We calculated the maximum zone-centre phonon frequency without LO shift and transverse speed of sound of 15 crystals that contain zirconium. The method was PET-MAD-S 1.6, and the program was UPET 0.3.1. The results are in the table. Unlike the other columns, the mean atomic mass was not computed. It was derived from the formula.

```
crystal                max. phonon at Γ, no LO shift (cm⁻¹)  transverse speed of sound (km/s)  mean atomic mass (u)
ZrSnSe2S2 (Cm)                                        320.7                               2.2                 72.00
ZrWC (P3m1)                                           612.6                               2.3                 95.69
ZrTiGe2 (Amm2)                                        266.2                               2.4                 71.09
ZrPdSn (half-Heusler)                                 200.5                               2.7                105.45
ZrWN (Cm)                                             620.5                               3.0                 96.36
Zr3Hf5Si8 (Pm)                                        412.6                               3.3                 86.93
ZrW3O8 (P1)                                           732.6                               3.3                 64.23
Zr3Hf3TiN7 (I4mm)                                     593.8                               3.7                 68.22
ZrTaCN (P4/mmm)                                       561.9                               3.7                 74.55
Zr4HfNbN6 (Cm)                                        515.7                               3.8                 60.03
ZrHf2Ti2N5 (I4/mmm)                                   592.2                               3.8                 61.40
Zr2Hf2PC3 (R-3m)                                      602.5                               3.9                 75.80
ZrTiN2 (P4/mmm)                                       539.2                               4.8                 41.78
ZrTi4N5 (C2/m)                                        573.6                               5.0                 35.27
ZrSi4C5 (I-4)                                         823.3                               5.1                 26.36
```

Transverse speed of sound and mean atomic mass tended to move in opposite directions. A higher transverse speed of sound usually came with a lower mean atomic mass. Compare Zr2Hf2PC3 with ZrW3O8. The transverse speed of sound of Zr2Hf2PC3 was 3.9 km/s, that of ZrW3O8 was 3.3 km/s. The mean atomic mass came to 75.80 u and 64.23 u. So the mean atomic mass of Zr2Hf2PC3 was higher, against the tendency. Another case went against the trend. We compared ZrWN with ZrSnSe2S2. The transverse speed of sound was higher for ZrWN (3.0 km/s against 2.2 km/s). The mean atomic mass of ZrWN was higher than that of ZrSnSe2S2, though (96.36 u against 72.00 u). These calculations did not show whether every crystal here can be made. Some exist only on paper.